This table gives calculated shear modulus, minimum optical phonon frequency and mean nearest-neighbour distance for 10 crystals that contain nitrogen. The calculations used PET-OMAD-S and were run in UPET.

```
crystal,shear modulus (GPa),min. optical phonon at Γ (cm⁻¹),mean nearest-neighbour distance (Å)
Hf3CN2 (P2_1/m),166.50,107.30,2.245
Al2GaPN2 (P3m1),64.60,126.83,1.990
YSc4N5 (C2/m),148.55,179.34,2.217
Ti2MoN3 (P-3m1),122.11,130.87,2.102
Si2Ge3SnN8 (Pm),75.74,93.36,1.801
Zr3Hf4N7 (R-3m),146.14,67.09,2.241
WMoN2 (Pnnm),208.12,-150.89,2.166
TaNb2CN2 (Immm),152.71,95.02,2.159
MgZr2N3Cl (P4/mmm),93.13,85.91,2.214
Si4GeSnN8 (Pm),78.33,103.07,1.771
```

WMoN2 has the highest shear modulus in the table, at 208.12 GPa. Al2GaPN2 has the lowest shear modulus, at 64.60 GPa. The mean nearest-neighbour distance mostly goes up with the shear modulus. WMoN2 and Zr3Hf4N7 run the other way. The shear modulus of WMoN2, at 208.12 GPa, is higher than the 146.14 GPa of Zr3Hf4N7, yet the mean nearest-neighbour distance of WMoN2 is smaller, at 2.166 Å against 2.241 Å.

Some frequencies here may be negative. Those are imaginary, and they mean the structure does not hold in this form. These calculations do not show whether all of these crystals can be made. Some of them exist only on paper.